We list 11 films that contain lithium in the table below. Each row shows the electron affinity and surface energy of one crystal. These values were computed with PBEsol in GPAW.

| crystal | crystal structure | film | electron affinity (eV) | surface energy (J/m²) |
|---|---|---|---|---|
| LiGaS2(10-10) | P-3m1 | 12.2 Å | 4.88 | 0.52 |
| LiTa2AgTe6(010) | C2/m | 7.3 Å | 4.82 | 0.67 |
| LiInSe2(110) | I-42d | 8.4 Å | 4.17 | 0.44 |
| LiNbS2(11-20) | P6_3/mmc | 6.7 Å | 3.93 | 1.68 |
| LiC(010) | Immm | 12.1 Å | 3.60 | 0.94 |
| Li2AlCuAs2(11-20) | R3m | 8.3 Å | 3.44 | 0.55 |
| LiCuBrCl(11-20) | P3m1 | 11.6 Å | 3.12 | 0.04 |
| LiBeAs(100) | P4/nmm | 14.9 Å | 2.99 | 0.69 |
| LiMgN(001) | Pnma | 7.5 Å | 2.62 | 2.05 |
| LiBr(10-10) | wurtzite | 14.3 Å | 2.26 | 0.19 |
| Li2S(111) | antifluorite | 9.9 Å | 1.08 | 0.38 |

No clear link between the surface energy and the electron affinity appears in this table.